I ran PBE calculations in CP2K 2026.2 for 12 crystals that contain selenium, and the table gives the mean nearest-neighbour distance and density that came out of them. The mean atomic mass is given by the formula and does not depend on the calculations.

| crystal | mean atomic mass (u) | mean nearest-neighbour distance (Å) | density (g/cm³) |
|---|---|---|---|
| Pb6SeS5 (C2/m) | 123.54 | 3.016 | 7.33 |
| Ba2SeI2 (Ibam) | 121.49 | 3.288 | 4.10 |
| Ta3Se8 (R-3) | 106.78 | 2.546 | 7.20 |
| InAgSe2 (I4/mcm) | 95.16 | 2.795 | 6.49 |
| TaSeN (P4/nmm) | 91.31 | 2.371 | 10.81 |
| CdCu2SnSe4 (I-42m) | 84.26 | 2.512 | 5.41 |
| MoSe3 (ReO3 type) | 83.22 | 2.478 | 4.54 |
| GaInCu2Se4 (Ama2) | 78.44 | 2.459 | 5.34 |
| GaInCu2Se4 (Aem2) | 78.44 | 2.455 | 5.34 |
| Cr2CuSe4 (spinel) | 69.06 | 2.447 | 5.61 |
| Pd4Se3S5 (R3) | 68.57 | 2.317 | 6.01 |
| Ti2RuSeS2 (C2) | 56.65 | 2.434 | 5.98 |

The mean nearest-neighbour distance ranges from 2.317 Å for Pd4Se3S5 to 3.288 Å for Ba2SeI2. As a tendency, the mean atomic mass and the mean nearest-neighbour distance rise together in this table. TaSeN and GaInCu2Se4 (Ama2) go against this: with 91.31 u against 78.44 u, TaSeN has the higher mean atomic mass, while its mean nearest-neighbour distance (2.371 Å) is smaller than that of GaInCu2Se4 (Ama2) (2.459 Å).